Using VASP 6.6.1 with PBEsol, the mean nearest-neighbour distance and density of states near the Fermi level were calculated for 12 films with (100) faces that contain oxygen. The table shows the results.

| crystal | crystal structure | film | mean nearest-neighbour distance (Å) | DOS within 0.2 eV of the Fermi level (states/eV per atom) |
|---|---|---|---|---|
| TaWO4(100) | Cmmm | 14.0 Å | 1.974 | 0.462 |
| Ta3W3S2O10(100) | – | 10 Å, S at the surface | 2.043 | 0.463 |
| W2SeO3(100) | – | 10 Å, Se at the surface | 2.039 | 0.499 |
| IrRuO4(100) | P-42_1m | 6.7 Å | 1.924 | 0.794 |
| TaVO4(100) | I-4m2 | 5.8 Å | 1.894 | 0.454 |
| MoSiO4(100) | Cmmm | 9.5 Å | 1.819 | 0.211 |
| NaNiO2(100) | C2/m | 10.1 Å | 1.970 | 0.239 |
| Mg3ZnCdO5(100) | – | 9 Å, Cd at the surface | 2.049 | 0.539 |
| Rb3K2O10(100) | – | 10 Å, K at the surface | 1.797 | 1.989 |
| Ru5S2O8(100) | – | 11 Å, S at the surface | 1.961 | 0.542 |
| SrCu2O3(100) | Cmmm | 5.9 Å | 1.999 | 0.644 |
| TiIrO4(100) | Cmmm | 6.4 Å | 1.900 | 0.500 |

In this table, no clear link between the density of states near the Fermi level and the mean nearest-neighbour distance can be seen.